## Computed mean nearest-neighbour distance and Young's modulus in crystals of space group R-3m

The following 16 crystals of space group R-3m are listed with their mean nearest-neighbour distance and Young's modulus, as calculated with PBE in the program GPAW.

```
crystal	mean nearest-neighbour distance (Å)	Young's modulus (GPa)
Ti2MoB6	1.9604	547.3
Si5PbN8	1.8728	430.9
SiC	1.7628	375.5
LuY2B6	2.1394	364.0
NiO	2.0960	197.3
SiGe	2.4199	131.8
AuPt	2.8563	125.2
Ge2SeS	2.7518	112.1
NaYF4	2.2707	71.9
Li4SeS	2.5087	69.3
SnPbTe2	3.2206	63.4
CdPbSe2	2.9370	56.5
CdPbTe2	3.1209	46.3
CsNaF2	2.6308	27.1
RbLaCl4	2.9436	25.4
CsRbH2	3.0928	18.2
```

- The highest Young's modulus in the table belongs to Ti2MoB6 (547.3 GPa), the lowest to CsRbH2 (18.2 GPa).
- As a rule, a larger mean nearest-neighbour distance goes with a lower Young's modulus, though the pattern is not strict.
- AuPt and Li4SeS go against this tendency. The mean nearest-neighbour distance of AuPt is larger (2.8563 Å against 2.5087 Å), while its Young's modulus is higher: 125.2 GPa against 69.3 GPa.
- Taking the 3 crystals that contain silicon as a group, their mean Young's modulus is 312.7 GPa. The remaining crystals average 132.6 GPa.